### Calculated band gaps for crystals of space group R3m

The table below lists the band gaps of 6 crystals of space group R3m, which I calculated with r2SCAN0 in VASP. The crystal structures were relaxed beforehand with r2SCAN. The mean atomic mass in the table is not a calculated result. It follows directly from the chemical formula.

| crystal | band gap (eV) | mean atomic mass (u) |
|---|---|---|
| BaPH | 2.3 | 56 |
| Sc4Al3N7 | 2.3 | 26 |
| B2PN | 2.0 | 17 |
| BaSbH | 1.7 | 87 |
| GeTe | 1.4 | 100 |
| Al2PN | 1.2 | 25 |

Knowing the band gap of a crystal in this set tells me little about its mean atomic mass.